The volume per atom and density of 6 crystals that contain calcium were obtained from PBE+D3 calculations performed with GPAW and are collected in the table.

\begin{tabular}{lrr}
\hline
crystal & volume per atom (Å³) & density (g/cm³) \\
\hline
CsCaBr3 (P6\_3/mmc) & 37.773 & 3.63 \\
Ca2PI (R-3m) & 29.123 & 3.39 \\
Ca2CdHgS4 (P3m1) & 28.160 & 3.84 \\
CaHg (CsCl type) & 26.480 & 7.55 \\
CaSe (rock salt) & 25.899 & 3.82 \\
CaS (rock salt) & 22.848 & 2.62 \\
\hline
\end{tabular}

No clear relation between the density and the volume per atom is apparent in this table. Density is obtained as the mean atomic mass divided by the volume per atom. With the mass in u and the volume in Å³, the quotient is multiplied by 1.6605 to give g/cm³. The largest volume per atom in the table is found for CsCaBr3 (37.773 Å³), and the smallest for CaS (22.848 Å³).